# Calculated minimum direct gaps across crystals of three elements

Using GPAW with GLLB-SC, we calculated the minimum direct gaps of 8 crystals of three elements, and the results are collected in the table. Structures used here were relaxed beforehand with r2SCAN. Values of mean atomic mass follow from the formula alone.

\begin{tabular}{lrrr}
\hline
crystal & structure & minimum direct gap (eV) & mean atomic mass (u) \\
\hline
Si2Ge2Sn & Cm & 0.824 & 64.0 \\
CaMg2Bi2 & P-3m1 & 1.421 & 101.3 \\
MoTeO6 & P4/mbm & 1.607 & 39.9 \\
Al3InN4 & Amm2 & 3.405 & 31.5 \\
ScGaN2 & P3m1 & 3.782 & 35.7 \\
MgZnO2 & P-6m2 & 3.798 & 30.4 \\
Al2CdS4 & I-4 & 4.859 & 42.1 \\
BaWO4 & I4\_1/amd & 7.337 & 64.2 \\
\hline
\end{tabular}

No clear relation between minimum direct gap and mean atomic mass appears in this table.